We report the calculated volume per atom and formation energy of 6 crystals of space group I-4m2. All values come from SevenNet-0 runs in SevenNet.

| crystal | volume per atom (Å³) | formation energy (eV/atom) |
|---|---|---|
| Ti2SiSnO8 | 11.1 | −2.3739 |
| ZrNbSi2O8 | 11.1 | −2.8288 |
| LuTaSiGeO8 | 11.5 | −2.6957 |
| ZrVCoSi2 | 14.6 | −0.7057 |
| TiGe | 17.0 | −0.3546 |
| GeBiSbTe4 | 33.7 | −0.0777 |

The mean volume per atom is 11.2 Å³ among the 3 crystals that contain oxygen and 21.8 Å³ among the others. A higher formation energy mostly goes with a larger volume per atom. The trend does not hold for Ti2SiSnO8 and LuTaSiGeO8. Although the formation energy of Ti2SiSnO8 is higher (−2.3739 eV/atom versus −2.6957 eV/atom), its volume per atom, 11.1 Å³, is smaller than that of LuTaSiGeO8, 11.5 Å³.